# Table of minimum direct gaps for crystals that contain oxygen

This page collects the minimum direct gaps of 9 crystals that contain oxygen, as calculated with optB88-vdW in SIESTA 5.4.2. The crystal structures were relaxed beforehand with PBEsol. The mean atomic mass is not a calculated result. It follows directly from the chemical formula.

| crystal | mean atomic mass (u) | minimum direct gap (eV) |
|---|---|---|
| Ba2PbO4 (I4/mmm) | 77.98 | 1.7 |
| LaInO3 (Imma) | 60.35 | 2.8 |
| LaInO3 (R-3c) | 60.35 | 3.0 |
| In2O3 (Ia-3) | 55.53 | 1.1 |
| KNaTa2O6 (Amm2) | 52.00 | 2.3 |
| LaNbO4 (I4_1/a) | 49.30 | 4.2 |
| LiScZr2O6 (I-42m) | 33.03 | 3.2 |
| ZnP2O6 (Cc) | 24.81 | 5.0 |
| MgZnAl4O8 (F-43m) | 23.26 | 4.7 |

The minimum direct gap ranges from 1.1 eV for In2O3 up to 5.0 eV for ZnP2O6. The minimum direct gap and the mean atomic mass run roughly against each other in this table, in that a larger minimum direct gap usually comes with a lower mean atomic mass.

Comparing LaInO3 (R-3c) and KNaTa2O6 shows an exception. The minimum direct gap is larger for LaInO3 (R-3c) (3.0 eV) than for KNaTa2O6 (2.3 eV). The mean atomic mass, however, is higher for LaInO3 (R-3c) (60.35 u) than for KNaTa2O6 (52.00 u). The 3 crystals that contain indium have a mean minimum direct gap of 2.3 eV, compared with 3.5 eV for the rest. Calculations of this kind do not show whether all of these crystals can be made, and some of them exist only on paper.